Crystals that contain rhenium: formation energy and mean nearest-neighbour distance

Calculated with PET-OMat-S in UPET 0.3.1, the formation energy and mean nearest-neighbour distance of 15 crystals that contain rhenium are collected in the table below.

| crystal | structure | formation energy (eV/atom) | mean nearest-neighbour distance (Å) |
|---|---|---|---|
| Re6GePbC2 | P4/mmm | 0.654 | 2.238 |
| ReTe2 | Pa-3 | 0.244 | 2.700 |
| LaZn2Re | P4/mmm | 0.209 | 2.680 |
| RuRe3 | P2_1/m | 0.059 | 2.705 |
| Cr3Re | P4/mmm | 0.031 | 2.537 |
| MnAl2ReSn2 | P-4m2 | -0.016 | 2.671 |
| Re2N | P6_3/mmc | -0.028 | 2.182 |
| CoRe3 | P6_3/mmc | -0.074 | 2.678 |
| Mn3Pt2Re3 | Amm2 | -0.148 | 2.546 |
| Re2Si | I4/mmm | -0.218 | 2.571 |
| ZrTi3Re8 | P3m1 | -0.261 | 2.709 |
| TiRe2Mo | Heusler | -0.296 | 2.707 |
| Zr3TiRe8 | P3m1 | -0.340 | 2.746 |
| YFe2ReSi2 | Cmmm | -0.468 | 2.498 |
| UReB4 | Cmmm | -0.544 | 1.981 |

In these data, mean nearest-neighbour distance and formation energy do not appear to be related in any clear way. With almost equal mean nearest-neighbour distance (2.700 Å for ReTe2, 2.709 Å for ZrTi3Re8), the two still differ clearly in formation energy: 0.244 eV/atom and -0.261 eV/atom.